Take 9 crystals that contain chromium. Their degree of spin polarisation near the Fermi level and maximum atomic spin moment, as listed below, were obtained from SCAN calculations in VASP 6.6.1. All structures had already been relaxed with PBE. The values here were calculated on those structures. The mean atomic mass is given by the composition. The calculations do not produce it.

| crystal | mean atomic mass (u) | degree of spin polarisation (%) | max. spin moment of an atom (μB) |
|---|---|---|---|
| CrAs (Pnma) | 63.5 | 59 | 3.2 |
| KGdCr2O6 (P4/mmm) | 39.6 | 100 | 6.8 |
| BaSrCrBiSe6 (F-43m) | 96.0 | 4 | 2.9 |
| ZrHfCr2N4 (Cmmm) | 53.7 | 24 | 2.9 |
| CrSi (P2_13) | 40.0 | 37 | 1.3 |
| TaCrCo (P3m1) | 97.3 | 11 | 2.4 |
| CrAs (NiAs type) | 63.5 | 68 | 3.2 |
| CrSi (P6_3/mmc) | 40.0 | 54 | 2.3 |
| TaCrN2 (P3m1) | 65.2 | 4 | 2.1 |

KGdCr2O6 and CrSi (P6_3/mmc) almost match in mean atomic mass: 39.6 u against 40.0 u. In degree of spin polarisation near the Fermi level they differ clearly: 100 % against 54 %. The mean atomic mass and the degree of spin polarisation near the Fermi level tend to go opposite ways. A higher mean atomic mass usually comes with a lower degree of spin polarisation near the Fermi level. There can be exceptions. Not every pair follows this. For CrAs (NiAs type), the mean atomic mass is 63.5 u, above the 40.0 u of CrSi (P2_13). But the degree of spin polarisation near the Fermi level of CrAs (NiAs type) is 68 %, which is higher than the 37 % of CrSi (P2_13).